**Volume per atom, effective hole mass and formation energy across crystals of four elements**

What follows are the calculated volume per atom, effective hole mass and formation energy of 10 crystals of four elements. The method was r2SCAN, and the program was GPAW.

| crystal | volume per atom (Å³) | hole mass (mₑ) | formation energy (eV/atom) |
|---|---|---|---|
| Ca2ZrTiO6 (P4/mmm) | 12.6 | 1.5 | -3.37 |
| SrTiAl2O6 (R32) | 10.2 | 1.3 | -3.04 |
| Zn4TeSe2S (P3m1) | 23.1 | 0.3 | -0.78 |
| Cd4TeSeS2 (Cm) | 28.4 | 0.3 | -0.71 |
| Cd4Hg2Se5S (P3m1) | 28.5 | 0.2 | -0.59 |
| Be2Hg2SeS3 (P3m1) | 20.7 | 0.4 | -0.55 |
| GaInTeSe (Ima2) | 28.8 | 0.3 | -0.34 |
| AlIn3Sb2As2 (C2) | 30.0 | 0.1 | -0.34 |
| Ga2In2Te3Se (Fmm2) | 29.8 | 0.3 | -0.30 |
| Ga4GeSb2Te (Fmm2) | 27.6 | 0.1 | -0.23 |

Look down the table, and a pattern appears. A larger volume per atom generally goes with a smaller effective hole mass. Ga2In2Te3Se and Ga4GeSb2Te break the pattern. The volume per atom of Ga2In2Te3Se, 29.8 Å³, is larger than the 27.6 Å³ of Ga4GeSb2Te. Even so, its effective hole mass is larger: 0.3 mₑ against 0.1 mₑ. On average, the effective hole mass is 0.3 mₑ for the 6 crystals that contain selenium. For the rest, it is 0.8 mₑ.